The following table contains the formation energy, volume per atom and density of 8 crystals that contain rubidium. None of the values are measured. They were obtained from calculations with SevenNet-0 in SevenNet 0.13.0. The column for mean atomic mass comes from the chemical formula alone and not from the calculations.

```json
[
  {"crystal": "RbNaTa2O6 (Amm2)", "formation energy (eV/atom)": -2.64, "mean atomic mass (u)": 57, "volume per atom (Å³)": 13.12, "density (g/cm³)": 7.17},
  {"crystal": "Rb2Al2Bi2O7 (P-3m1)", "formation energy (eV/atom)": -2.06, "mean atomic mass (u)": 58, "volume per atom (Å³)": 19.69, "density (g/cm³)": 4.90},
  {"crystal": "CsRbGe2Br6 (P4/mmm)", "formation energy (eV/atom)": -1.21, "mean atomic mass (u)": 84, "volume per atom (Å³)": 34.41, "density (g/cm³)": 4.07},
  {"crystal": "Cs2RbSn3Br9 (P-3m1)", "formation energy (eV/atom)": -1.33, "mean atomic mass (u)": 95, "volume per atom (Å³)": 40.69, "density (g/cm³)": 3.88},
  {"crystal": "CsRbLiInCl6 (R3m)", "formation energy (eV/atom)": -1.72, "mean atomic mass (u)": 55, "volume per atom (Å³)": 28.90, "density (g/cm³)": 3.18},
  {"crystal": "CsRb3Li2In2Cl12 (R3m)", "formation energy (eV/atom)": -1.71, "mean atomic mass (u)": 53, "volume per atom (Å³)": 28.48, "density (g/cm³)": 3.08},
  {"crystal": "RbNa3F4 (Cmmm)", "formation energy (eV/atom)": -2.61, "mean atomic mass (u)": 29, "volume per atom (Å³)": 15.59, "density (g/cm³)": 3.07},
  {"crystal": "RbNa3F4 (Imma)", "formation energy (eV/atom)": -2.56, "mean atomic mass (u)": 29, "volume per atom (Å³)": 16.47, "density (g/cm³)": 2.90}
]
```

A higher formation energy usually goes together with a larger volume per atom in this table. Not every pair follows this rule. With -1.21 eV/atom against -1.33 eV/atom, CsRbGe2Br6 has a higher formation energy than Cs2RbSn3Br9, but its volume per atom is smaller: 34.41 Å³ compared with 40.69 Å³. Of the crystals listed, 3 contain sodium. Their mean formation energy is -2.60 eV/atom, while the mean for all others is -1.61 eV/atom. The highest formation energy in the table belongs to CsRbGe2Br6 (-1.21 eV/atom), while RbNaTa2O6 has the lowest (-2.64 eV/atom).